UPET 0.3.1 was used with PET-OMAD-S+D3(BJ) for all entries. The table holds shear modulus and formation energy. It covers 7 crystals that contain antimony.

| crystal | shear modulus (GPa) | formation energy (eV/atom) |
|---|---|---|
| CuSbTe2 (Pnma) | 14.6 | 0.025 |
| AlIn3Sb2As2 (Fmm2) | 22.9 | -0.073 |
| Sb2Te2S (R3m) | 20.0 | -0.173 |
| Ga5SbAs4 (Cm) | 36.1 | -0.216 |
| Bi2Sb2Te2Se3S (Cm) | 23.9 | -0.250 |
| Bi4Sb4Te6Se5S (Pm) | 21.7 | -0.267 |
| Ca3Ag3SbAsP (P-6) | 43.6 | -0.804 |

Ca3Ag3SbAsP has the highest shear modulus in the table, at 43.6 GPa. CuSbTe2 has the lowest, at 14.6 GPa. The shear modulus tends to go against the formation energy. Crystals whose formation energy is higher mostly have a shear modulus that is lower.

Ga5SbAs4 and Bi4Sb4Te6Se5S break this trend. Ga5SbAs4 has the higher formation energy of the two, -0.216 eV/atom against -0.267 eV/atom. Yet its shear modulus is higher: 36.1 GPa against 21.7 GPa. Averages help here. The 4 crystals that contain tellurium reach a mean shear modulus of 20.1 GPa. The rest give a mean of 34.2 GPa.